Defect formation energy, density of states near the Fermi level and maximum shift of a host atom of point defects in crystals that contain copper

Using PBE in VASP, we computed the defect formation energy, density of states near the Fermi level and maximum shift of a host atom of 21 point defects in crystals that contain copper. The table summarizes what came out.

| crystal | crystal structure | defect | defect formation energy (eV) | DOS within 0.4 eV of the Fermi level (states/eV per atom) | max. shift of a host atom (Å) |
|---|---|---|---|---|---|
| AlCu3 | P4/mmm | Al-on-Cu antisite (site 2 of 2), cell of 32 atoms | -0.2 | 0.3 | 0.10 |
| MnCuAs | P4/nmm | Mn vacancy, cell of 23 atoms | -0.1 | 0.4 | 0.20 |
| CuS2 | Pa-3 | O interstitial, cell of 25 atoms | -0.1 | 0.5 | 0.47 |
| Cu2Au | CdI2 type | Cu-on-Au antisite, cell of 27 atoms | -0.1 | 0.3 | 0.05 |
| Co2Cu2SbAs | P4mm | Cu vacancy (next to 4 As, 4 Co and 1 Sb), cell of 23 atoms | 0.0 | 0.7 | 0.04 |
| InCuAu2 | P4/mmm | Cu vacancy, +1% biaxial strain in the (001) plane, cell of 31 atoms | 0.0 | 0.3 | 0.15 |
| CuAu | P4/mmm | Au-on-Cu antisite, cell of 32 atoms | 0.2 | 0.3 | 0.08 |
| Zr4CuHg | P4/mmm | Cu-on-Hg antisite, cell of 24 atoms | 0.4 | 0.9 | 0.07 |
| Al4CuPt | I422 | Cu-on-Al antisite, cell of 24 atoms | 0.7 | 0.4 | 0.14 |
| Mg2Cu3Au | R-3m | Cu vacancy, −0.75% biaxial strain in the (0001) plane, cell of 23 atoms | 0.7 | 0.4 | 0.09 |
| Cu4O3 | I4_1/amd | O vacancy (site 1 of 2), cell of 27 atoms | 0.8 | 0.5 | 0.26 |
| Mn2CoCuSb2 | R3m | Co vacancy, cell of 23 atoms | 0.9 | 0.4 | 0.14 |
| Al6Cu2Ru | P-3m1 | Cu vacancy, cell of 35 atoms | 1.0 | 0.4 | 0.66 |
| Al4CuRh | I422 | Cu vacancy, cell of 23 atoms | 1.1 | 0.4 | 0.05 |
| Cu2SeO | P-4m2 | Se interstitial, cell of 33 atoms | 1.3 | 0.4 | 1.61 |
| Al5CuMo2 | P4/mmm | Cu vacancy, cell of 31 atoms | 1.4 | 0.2 | 0.02 |
| Al2CuRh | P4/mmm | Al vacancy, cell of 31 atoms | 1.7 | 0.3 | 0.16 |
| Al4CuIrRu2 | Pmmm | Al vacancy (next to 4 Cu and 4 Ru), cell of 31 atoms | 2.3 | 0.3 | 0.15 |
| CaCu2O3 | Pmmn | O vacancy (4-fold site), cell of 23 atoms | 2.7 | 0.3 | 0.30 |
| Cu2Sb | P4/nmm | N interstitial, cell of 25 atoms | 2.7 | 0.3 | 0.29 |
| YCu4Au | F-43m | Y vacancy, cell of 23 atoms | 3.5 | 0.5 | 0.06 |

The maximum shift of a host atom spans a range from 0.02 Å for the Cu vacancy in Al5CuMo2 up to 1.61 Å for the Se interstitial in Cu2SeO. Knowing the maximum shift of a host atom of a crystal in this set does not tell you much about its defect formation energy. The 3 crystals that contain oxygen have a mean maximum shift of a host atom of 0.72 Å. The others average 0.16 Å. All defects here are neutral. Their energies refer to atoms exchanged with the pure elements.